### Calculated density, mean nearest-neighbour distance and formation energy of crystals of space group P4mm

The 16 crystals of space group P4mm in the table were treated with MACE-MPA-0 in MACE 0.3.16, and their density, mean nearest-neighbour distance and formation energy are given as calculated.

```
crystal         density (g/cm³)  mean nearest-neighbour distance (Å)  formation energy (eV/atom)
MgZrO3                      3.6                                 2.03                       -2.91
Mg2CdSnO4                   4.8                                 2.08                       -1.76
YSc2GaN4                    5.1                                 2.15                       -1.31
ScHf3Al12                   5.5                                 2.83                       -0.39
Ba3SrSc2Nb2O12              5.6                                 2.19                       -3.17
Zn4Te2SeS                   5.9                                 2.55                       -0.32
Ge2Sn2TeO                   6.2                                 2.76                       -0.11
Al2CuRh                     6.6                                 2.53                       -0.50
BaTiPb2O6                   7.5                                 2.15                       -2.15
MnFeCoPd                    8.7                                 2.51                        0.03
HfSnPb2O6                   9.3                                 2.16                       -2.13
Ni3Ag3Sb2                   9.3                                 2.70                        0.04
TiIrRuGe                   11.9                                 2.62                       -0.54
TaNbRu3W                   13.4                                 2.70                       -0.13
MnFeNi3Pt3                 13.5                                 2.59                       -0.19
MnCoNi3Pt3                 13.7                                 2.59                       -0.12
```

At the top of the mean nearest-neighbour distance scale stands ScHf3Al12 with 2.83 Å, at the bottom MgZrO3 with 2.03 Å. Ordered by formation energy, the crystals fall roughly into the same order of mean nearest-neighbour distance. One departure from this trend concerns MnFeCoPd and ScHf3Al12. Although the formation energy of MnFeCoPd is higher (0.03 eV/atom versus -0.39 eV/atom), its mean nearest-neighbour distance is smaller (2.51 Å versus 2.83 Å). Comparing Mg2CdSnO4 with Ba3SrSc2Nb2O12 gives a further deviation, since Mg2CdSnO4 combines the higher formation energy (-1.76 eV/atom, against -3.17 eV/atom for Ba3SrSc2Nb2O12) with the smaller mean nearest-neighbour distance (2.08 Å, against 2.19 Å).

The calculations leave open whether each of these crystals can be made, and several exist only as theoretical structures.